For 14 crystals that contain iron, the net spin moments per atom were calculated with LDA using VASP 6.6.1. The results are given in the table. Prior to these calculations, the crystal structures were relaxed with PBE. The mean atomic mass in the table is determined by the composition alone and is not an output of the calculations.

| crystal | structure | net moment per atom (μB) | mean atomic mass (u) |
|---|---|---|---|
| FeAuPd6 | P4/mmm | 0.6 | 111.4 |
| MnFeCoPt | P4mm | 2.1 | 91.2 |
| ScTaFeCo | P4mm | 0.2 | 85.2 |
| RbBaFe4As4 | Cmmm | 0.0 | 74.6 |
| MnFeGe2 | P2_1 | 0.7 | 64.0 |
| Fe3Co4Ni2Ge3 | P-3m1 | 1.1 | 61.5 |
| KFe2As2 | I4/mmm | 0.3 | 60.1 |
| Mn2FeSnC | P4/mmm | 0.5 | 59.3 |
| Fe3Co5 | Pmm2 | 2.0 | 57.8 |
| Fe2CoNi | Imm2 | 1.7 | 57.3 |
| Fe3Co4Ni2Si3 | P-3m1 | 1.1 | 50.4 |
| TiCr3Fe4S8 | P-3m1 | 1.2 | 42.7 |
| FeNiB | Fmmm | 0.5 | 41.8 |
| FeNi2PO6 | R3 | 0.5 | 30.0 |

The data give no indication of a systematic dependence of the net spin moment per atom on the mean atomic mass.